For 10 crystals of four elements, the mean nearest-neighbour distance and formation energy were calculated with VASP at the PBEsol level and are given in the table.

| crystal | structure | mean nearest-neighbour distance (Å) | formation energy (eV/atom) |
|---|---|---|---|
| Mg2Cd4Se3S3 | P3m1 | 2.538 | -0.8168 |
| Al4Sb2AsP | R3m | 2.499 | -0.2448 |
| Al6GaSb2As5 | R3m | 2.486 | -0.2952 |
| ZnCdSeS | I2_12_12_1 | 2.415 | -0.6469 |
| ZrTiNi4Si4 | Cmmm | 2.358 | -0.7956 |
| YGa2InN4 | Pmmm | 2.254 | -0.3619 |
| ZrTi2Nb3N6 | P3m1 | 2.158 | -1.5812 |
| HfNbRu2O8 | P2/m | 1.989 | -2.0844 |
| CdHgW2O8 | P2 | 1.915 | -1.7509 |
| SiGe2PbO8 | Pmmm | 1.891 | -1.5994 |

- A higher formation energy usually goes together with a larger mean nearest-neighbour distance in this table.
- YGa2InN4 has a higher formation energy than Mg2Cd4Se3S3 (-0.3619 eV/atom against -0.8168 eV/atom), but its mean nearest-neighbour distance is smaller (2.254 Å against 2.538 Å).
- Of all crystals in the table, Mg2Cd4Se3S3 has the largest mean nearest-neighbour distance, at 2.538 Å. SiGe2PbO8 has the smallest, at 1.891 Å.

Whether all of these crystals can actually be made is not shown by such calculations. Several exist only on paper.